For 11 films with (11-20) faces, electron affinity, band gap and ionisation energy were calculated with HSE06@PBE using GPAW 26.7.0 and are tabulated below. Structures were relaxed beforehand with PBE.

```
crystal,crystal structure,film,electron affinity (eV),band gap (eV),ionisation energy (eV)
BN(11-20),wurtzite,11.5 Å,2.130,5.5,7.58
HfAl2CdO6(11-20),P-3m1,6.8 Å,2.997,3.7,6.74
Mg2SeS(11-20),P3m1,12.5 Å,3.081,3.9,6.98
MgPbSeS(11-20),R3m,8.1 Å,3.086,2.6,5.70
Al2O3(11-20),R-3,7.3 Å,3.347,5.3,8.61
MgZnSe2(11-20),R3m,6.2 Å,3.357,3.2,6.51
AlAgO2(11-20),R-3m,4.4 Å,3.612,2.8,6.39
Zn2CdHgS4(11-20),P3m1,6.0 Å,3.933,2.9,6.80
Ga5In10As11P4(11-20),–,"11 Å, P at the surface",4.191,1.2,5.36
Cd3Hg3Te2Se4(11-20),–,"7 Å, Se at the surface",4.579,1.3,5.90
Ga2O3(11-20),R-3,7.6 Å,5.481,3.6,9.07
```

The ionisation energy is highest for Ga2O3(11-20) (9.07 eV) and lowest for Ga5In10As11P4(11-20) (5.36 eV). In most cases a crystal with a higher ionisation energy also has a larger band gap. Compared with BN(11-20), Ga2O3(11-20) has the higher ionisation energy (9.07 eV against 7.58 eV), yet its band gap of 3.6 eV is smaller than the 5.5 eV of BN(11-20).